Electronic permittivity and minimum direct gap of crystals that contain oxygen: calculated values

Below are 10 crystals that contain oxygen. Their electronic permittivity and minimum direct gap were computed at the r2SCAN+D3(BJ)-ATM level with the unnamed code. The geometries used here come from an earlier relaxation with r2SCAN. Note on the mass column: it comes from the formula alone, not from the calculations.

| crystal | structure | mean atomic mass (u) | electronic relative permittivity | minimum direct gap (eV) |
|---|---|---|---|---|
| SiO2 | C222_1 | 20 | 2.2 | 6.3 |
| Ba3Ta2O8 | R-3m | 69 | 3.5 | 5.3 |
| Sc2Ge2O7 | C2/m | 32 | 3.6 | 5.2 |
| Sr3Ta2O8 | R-3m | 58 | 3.3 | 4.9 |
| ScGaSiGeO7 | P1 | 30 | 3.4 | 4.7 |
| YNbO4 | C2/m | 41 | 4.0 | 4.4 |
| HfSn3O8 | C222 | 55 | 3.8 | 3.2 |
| In2SiGeO7 | Cm | 40 | 3.4 | 3.2 |
| BaZnSO | Cmcm | 63 | 4.8 | 3.0 |
| MgHfIn2O6 | P-3m1 | 53 | 4.4 | 1.9 |

Of all the crystals, BaZnSO has the highest electronic permittivity, with 4.8. At the other end stands SiO2, with 2.2. The electronic permittivity and the minimum direct gap are roughly opposed here. A higher electronic permittivity generally comes with a smaller minimum direct gap.

Sc2Ge2O7 and In2SiGeO7 run against this tendency. Although Sc2Ge2O7 has the higher electronic permittivity (3.6, compared with 3.4 for In2SiGeO7), its minimum direct gap of 5.2 eV is larger than the 3.2 eV of In2SiGeO7. We find the same kind of exception for Ba3Ta2O8 and Sr3Ta2O8. Here Ba3Ta2O8 has the higher electronic permittivity, 3.5 compared with 3.3. Its minimum direct gap should then follow the tendency. Instead, the minimum direct gap of Ba3Ta2O8 is larger, at 5.3 eV compared with 4.9 eV for Sr3Ta2O8. We now average the electronic permittivity over two groups. For the 3 crystals that contain silicon, the mean is 3.0. For all others it is 3.9.